Listed below are the substitution energy and density of states near the Fermi level of 13 titanium-doped crystals, as calculated using PBEsol and the Quantum ESPRESSO 7.5 code.

| crystal | crystal structure | defect | substitution energy (eV) | DOS within 0.4 eV of the Fermi level (states/eV per atom) |
|---|---|---|---|---|
| ScAu2 | I4/mmm | Ti-doped, cell of 27 atoms | 1.09 | 0.360 |
| YRu3B2 | P6/mmm | Ti-doped, cell of 36 atoms | 0.77 | 0.636 |
| ZrZnNi4 | F-43m | Ti-doped, cell of 24 atoms | 0.67 | 0.715 |
| ZrRuAs | P-62m | Ti-doped, cell of 27 atoms | 0.59 | 0.548 |
| ZrN | NiAs type | Ti-doped, cell of 36 atoms | 0.54 | 0.274 |
| Hf3Ge2 | P4/mbm | Ti-doped, cell of 30 atoms | 0.16 | 0.650 |
| HfB2 | P6/mmm | Ti-doped, cell of 24 atoms | 0.12 | 0.110 |
| HfAl3 | I4/mmm | Ti-doped, cell of 32 atoms | 0.05 | 0.282 |
| MgZn2 | cubic Laves | Ti-doped, cell of 24 atoms | -0.18 | 0.332 |
| Cr3Si | Pm-3n | Ti-doped, cell of 32 atoms | -0.20 | 0.655 |
| NbN | WC type | Ti-doped, cell of 36 atoms | -0.58 | 0.187 |
| ZrVN2 | P-3m1 | Ti-doped, −4.5% biaxial strain in the (0001) plane, cell of 36 atoms | -0.67 | 0.546 |
| WMoN2 | P3m1 | Ti-doped, cell of 36 atoms | -1.99 | 0.655 |

Among the crystals considered, Ti-doped ZrZnNi4 has the highest density of states near the Fermi level (0.715 states/eV per atom) and Ti-doped HfB2 the lowest (0.110 states/eV per atom). A comparison of the density of states near the Fermi level with the substitution energy reveals no clear trend for the crystals listed. A similar density of states near the Fermi level does not imply a similar substitution energy, as Ti-doped ZrRuAs (0.548 states/eV per atom, 0.59 eV) and Ti-doped ZrVN2 (0.546 states/eV per atom, -0.67 eV) show. The energies of the neutral defects studied here correspond to the exchange of atoms with the pure elements.